Computed degree of spin polarisation near the Fermi level and density for crystals of three elements

The table gives the degree of spin polarisation near the Fermi level and density of 7 crystals of three elements, all of which I computed at the PBEsol level using VASP.

\begin{tabular}{lrrr}
\hline
crystal & structure & degree of spin polarisation (\%) & density (g/cm³) \\
\hline
GdRh3B & Pm-3m & 0.1 & 11.0 \\
V2FeAu & P4/mmm & 14.1 & 11.0 \\
Nb2FePt3 & R-3m & 17.0 & 14.9 \\
Fe3Ni3Pt2 & Pmmm & 41.9 & 12.7 \\
MnFeCo2 & P4/mmm & 43.9 & 8.5 \\
FeCo2Sn3 & Cmmm & 59.6 & 8.8 \\
TbInAu2 & Heusler & 79.5 & 13.5 \\
\hline
\end{tabular}

Sorting the crystals by density reveals no clear pattern in the degree of spin polarisation near the Fermi level. Of all entries, Nb2FePt3 has the highest density (14.9 g/cm³) and MnFeCo2 the lowest (8.5 g/cm³).